Calculated heat capacity at 300 K and mean nearest-neighbour distance for crystals that contain vanadium

For 9 crystals that contain vanadium, the heat capacity at 300 K and mean nearest-neighbour distance were computed at the PBEsol level with VASP. The table gives the results.

```json
[
  {"crystal": "Ti2VB6 (R-3m)", "isobaric heat capacity at 300 K (J/(K·mol of atoms))": 14.81, "mean nearest-neighbour distance (Å)": 1.930},
  {"crystal": "HfV2B6 (R-3m)", "isobaric heat capacity at 300 K (J/(K·mol of atoms))": 15.90, "mean nearest-neighbour distance (Å)": 1.941},
  {"crystal": "Hf2VB6 (R-3m)", "isobaric heat capacity at 300 K (J/(K·mol of atoms))": 16.09, "mean nearest-neighbour distance (Å)": 1.980},
  {"crystal": "Zr2VB6 (R-3m)", "isobaric heat capacity at 300 K (J/(K·mol of atoms))": 16.10, "mean nearest-neighbour distance (Å)": 1.991},
  {"crystal": "Ti2VCN2 (I4/mmm)", "isobaric heat capacity at 300 K (J/(K·mol of atoms))": 18.34, "mean nearest-neighbour distance (Å)": 2.070},
  {"crystal": "V3Ir (Pm-3n)", "isobaric heat capacity at 300 K (J/(K·mol of atoms))": 23.39, "mean nearest-neighbour distance (Å)": 2.435},
  {"crystal": "V3Pt (Pm-3n)", "isobaric heat capacity at 300 K (J/(K·mol of atoms))": 24.11, "mean nearest-neighbour distance (Å)": 2.447},
  {"crystal": "VMn (CsCl type)", "isobaric heat capacity at 300 K (J/(K·mol of atoms))": 22.38, "mean nearest-neighbour distance (Å)": 2.457},
  {"crystal": "TaV3 (Fm-3m)", "isobaric heat capacity at 300 K (J/(K·mol of atoms))": 24.87, "mean nearest-neighbour distance (Å)": 2.642}
]
```

- TaV3 reaches the highest heat capacity at 300 K in the table (24.87 J/(K·mol of atoms)), while Ti2VB6 has the lowest (14.81 J/(K·mol of atoms)).
- The table shows a tendency for the mean nearest-neighbour distance to rise along with the heat capacity at 300 K.
- Compare V3Ir and VMn: the heat capacity at 300 K is 23.39 J/(K·mol of atoms) for V3Ir and 22.38 J/(K·mol of atoms) for VMn, while the mean nearest-neighbour distance is 2.435 Å and 2.457 Å. Against the tendency, the mean nearest-neighbour distance of V3Ir is smaller.
- The 4 crystals that contain boron have a mean heat capacity at 300 K of 15.73 J/(K·mol of atoms), the others one of 22.62 J/(K·mol of atoms).